# Computed elastic constant C33 and elastic constant C44 across crystals that contain gallium

Here we present elastic constant C33 and elastic constant C44 for 18 crystals that contain gallium, all calculated with MACE-MPA-0 in MACE 0.3.16.

\begin{tabular}{lrrr}
\hline
crystal & structure & C33 (GPa) & C44 (GPa) \\
\hline
Sc2AlGa2N5 & R-3m & 457.5 & 99 \\
AlGa2N3 & P3m1 & 369.3 & 87 \\
AlGaRu2 & P4/mmm & 338.3 & 104 \\
Y2Ga3N5 & R-3m & 324.4 & 49 \\
GaRh5P & P4/mmm & 322.1 & 76 \\
La2ScGaO6 & P4/mmm & 304.2 & 85 \\
ScGa3B4O12 & R32 & 234.8 & 42 \\
La2GaInO6 & R-3 & 234.7 & 22 \\
Sc2AlGaN4 & P3m1 & 211.0 & 53 \\
Y2ScGaO6 & R3 & 204.8 & 60 \\
ScGaBi2O6 & R-3 & 170.5 & 41 \\
Al2GaB3As6 & P3m1 & 167.5 & 32 \\
Ga3In5N8 & P-4 & 166.4 & 85 \\
Ga2InB2Sb5 & R3m & 116.8 & 22 \\
GaAsO3 & R3m & 103.7 & 3 \\
GaAlAs2 & P-4m2 & 100.8 & 47 \\
AlGaIn2Sb4 & R3m & 84.2 & 17 \\
GaAgHg2Te4 & I-42m & 42.9 & 19 \\
\hline
\end{tabular}

In this set, the elastic constant C44 spans 3 GPa (GaAsO3) to 104 GPa (AlGaRu2). The elastic constant C44 and the elastic constant C33 broadly rise together: where the elastic constant C44 is higher, the elastic constant C33 is mostly higher. Ga3In5N8 and ScGa3B4O12 go against this trend: Ga3In5N8 has the higher elastic constant C44 of the two (85 GPa against 42 GPa), yet its elastic constant C33 is lower (166.4 GPa against 234.8 GPa). The mean elastic constant C44 comes to 75 GPa across the 5 crystals that contain nitrogen, and to 44 GPa across the others.